Table: outward shift of the neighbours and gap between filled and empty levels of selenium vacancies in crystals that contain selenium

The table below gives the outward shift of the neighbours and gap between filled and empty levels of 9 selenium vacancies in crystals that contain selenium, all calculated with rev-vdW-DF2 in VASP.

```
crystal	crystal structure	defect	mean outward shift of neighbours (Å)	gap between filled and empty levels (eV)
GeSn2Se6	P-31m	Se vacancy, cell of 26 atoms	0.239	0.00
GeSb2Se4	R3m	Se vacancy (next to 3 Ge), cell of 27 atoms	0.153	0.00
WMoTe2Se2	P3m1	Se vacancy (site 3 of 4), cell of 35 atoms	0.069	0.00
W3MoTe3Se5	P3m1	Se vacancy (site 2 of 5), cell of 35 atoms	0.023	0.02
SnSeS	P3m1	Se vacancy (site 1 of 2), cell of 23 atoms	0.023	0.00
MoSe2	P6_3/mmc	Se vacancy, cell of 23 atoms	-0.046	0.25
W2Mo2Se7S	Pm	Se vacancy (site 4 of 7), cell of 23 atoms	-0.069	0.51
GeBiSbSe4	R3m	Se vacancy (next to 3 Sb), cell of 27 atoms	-0.096	0.36
BiSbTe2Se	R3m	Se vacancy (6-fold site), cell of 29 atoms	-0.126	0.26
```

In most cases a larger outward shift of the neighbours goes with a smaller gap between filled and empty levels, although there are exceptions. Take the Se vacancy in W2Mo2Se7S and the Se vacancy in BiSbTe2Se, which do not fit: the outward shift of the neighbours of the Se vacancy in W2Mo2Se7S is larger (-0.069 Å, against -0.126 Å for the Se vacancy in BiSbTe2Se), whilst its gap between filled and empty levels is larger (0.51 eV, against 0.26 eV).